Below are density of states near the Fermi level and Fermi velocity for 10 elemental crystals. The values come from AM05 calculations run in Elk. Structures come from an earlier relaxation with PBEsol.

<table>
<tr><th>crystal</th><th>DOS within 0.2 eV of the Fermi level (states/eV per atom)</th><th>mean Fermi velocity (×10⁵ m/s)</th></tr>
<tr><td>Y (hcp)</td><td>1.94</td><td>2.7</td></tr>
<tr><td>Lu (hcp)</td><td>1.62</td><td>3.1</td></tr>
<tr><td>Nb (bcc)</td><td>1.49</td><td>5.7</td></tr>
<tr><td>Cs (bcc)</td><td>1.28</td><td>5.3</td></tr>
<tr><td>Tc (hcp)</td><td>1.03</td><td>5.3</td></tr>
<tr><td>Rb (bcc)</td><td>0.89</td><td>7.4</td></tr>
<tr><td>Li (R-3m)</td><td>0.49</td><td>7.7</td></tr>
<tr><td>Mg (fcc)</td><td>0.46</td><td>11.4</td></tr>
<tr><td>Ge (Pm-3m)</td><td>0.46</td><td>14.4</td></tr>
<tr><td>Ag (hcp)</td><td>0.28</td><td>12.9</td></tr>
</table>

Mostly, the Fermi velocity is lower in crystals whose density of states near the Fermi level is higher. Nb and Tc go against this. Nb has the higher density of states near the Fermi level (1.49 states/eV per atom against 1.03 states/eV per atom), yet its Fermi velocity is higher: 5.7 ×10⁵ m/s against 5.3 ×10⁵ m/s. 1.94 states/eV per atom for Y is the highest density of states near the Fermi level listed. The lowest is 0.28 states/eV per atom, for Ag.